In the following table I have gathered the Poisson's ratio, density and elastic constant C12 of 9 crystals of the CsCl type, which were obtained from vdW-DF-C09 calculations carried out in SIESTA 5.4.2.

| crystal | Poisson's ratio | density (g/cm³) | C12 (GPa) |
|---|---|---|---|
| WMo | 0.296 | 14.848 | 196.8 |
| ZnAg | 0.380 | 9.502 | 122.7 |
| CdAg | 0.377 | 10.103 | 99.1 |
| LaAu | 0.399 | 11.166 | 74.7 |
| AgPb | 0.423 | 11.313 | 67.6 |
| LaAg | 0.405 | 7.967 | 63.7 |
| LaZn | 0.302 | 6.818 | 55.3 |
| LaCu | 0.391 | 7.506 | 50.3 |
| LiLa | 0.280 | 4.379 | 23.0 |

Crystals with a higher elastic constant C12 tend to have a higher density as well, although this is a general tendency and not a strict rule. An example that breaks the trend is ZnAg, whose elastic constant C12 of 122.7 GPa is higher than the 67.6 GPa of AgPb, but whose density of 9.502 g/cm³ is lower than the 11.313 g/cm³ of AgPb. For the series LaCu 7.506 g/cm³, LaAg 7.967 g/cm³, LaAu 11.166 g/cm³, in which a single element moves down its group of the periodic table, each step brings an increase in density. Of all the crystals in the table, WMo has the highest density at 14.848 g/cm³, while LiLa has the lowest density at 4.379 g/cm³. Taking only the 5 crystals that contain lanthanum, the mean density is 7.567 g/cm³, while for the remaining crystals it is 11.442 g/cm³.